This table collects r2SCAN results for the mean nearest-neighbour distance and density of states near the Fermi level of 10 films that contain zirconium. I performed the calculations with the unnamed plane-wave code.

| crystal | crystal structure | film | mean nearest-neighbour distance (Å) | DOS within 0.2 eV of the Fermi level (states/eV per atom) |
|---|---|---|---|---|
| ZrTi4N5(001) | I4/m | 8.6 Å | 2.04 | 0.448 |
| Zr2Ag(001) | I4/mmm | 6.0 Å | 2.97 | 1.788 |
| Zr2Al(101) | I4/mcm | 16.9 Å | 2.83 | 1.034 |
| ZrTiN2(11-20) | R-3m | 7.8 Å | 2.08 | 0.469 |
| Zr3W2MoC6(11-20) | – | 9 Å, Mo at the surface | 2.14 | 0.503 |
| ZrPtGe2(100) | Pmn2_1 | 8.1 Å | 2.58 | 0.459 |
| Zr2Fe(101) | I4/mcm | 10.4 Å | 2.55 | 1.065 |
| ZrTa3C4(010) | P2_1/m | 8.0 Å | 2.14 | 0.349 |
| Zr2AlC(11-20) | P6_3/mmc | 8.2 Å | 2.32 | 0.662 |
| ZrSi(001) | Pnma | 5.3 Å | 2.56 | 0.917 |

I observe a tendency for the density of states near the Fermi level to increase along with the mean nearest-neighbour distance, with some exceptions. An exception: ZrPtGe2(100) has a larger mean nearest-neighbour distance than Zr2AlC(11-20) (2.58 Å against 2.32 Å), yet its density of states near the Fermi level of 0.459 states/eV per atom is lower than the 0.662 states/eV per atom of Zr2AlC(11-20). For ZrPtGe2(100) and Zr2Fe(101), the densities of states near the Fermi level (0.459 states/eV per atom and 1.065 states/eV per atom) differ clearly, although the mean nearest-neighbour distances (2.58 Å and 2.55 Å) are nearly the same.